Below are formation energy and volume per atom for 12 crystals that contain selenium. All values come from PBE calculations run in the unnamed plane-wave code.

```
crystal	structure	formation energy (eV/atom)	volume per atom (Å³)
Sc3BiSe2O4	Amm2	-2.3547	16.21
MgMnSe2	Fd-3m	-0.7955	20.47
ZnCd3SeS3	Amm2	-0.6745	25.35
Zn4Cd2Te2SeS3	Cm	-0.5740	25.62
Cd3HgSeS3	P3m1	-0.5182	27.14
Cd5Te4Se	R3m	-0.4843	34.90
CaFe2Se4	I4_1/amd	-0.4779	22.03
CdCu2GeSe4	I-42m	-0.3424	23.92
Pb3Te2Se	P3m1	-0.3077	44.17
CdHg4TeSe4	Imm2	-0.2677	31.70
GeSn4Te4Se	I4mm	-0.2557	31.27
Sn2Se6C	C222	0.2409	35.09
```

- The highest formation energy belongs to Sn2Se6C with 0.2409 eV/atom, the lowest formation energy to Sc3BiSe2O4 with -2.3547 eV/atom.
- Formation energy and volume per atom mostly change together, with higher formation energies going along with larger volumes per atom.
- CaFe2Se4 and Zn4Cd2Te2SeS3 go against this. CaFe2Se4 has the higher formation energy (-0.4779 eV/atom against -0.5740 eV/atom), yet its volume per atom, 22.03 Å³, is smaller than that of Zn4Cd2Te2SeS3, 25.62 Å³.

Not every crystal here is known to exist outside calculations, and this kind of calculation does not show which ones can be made.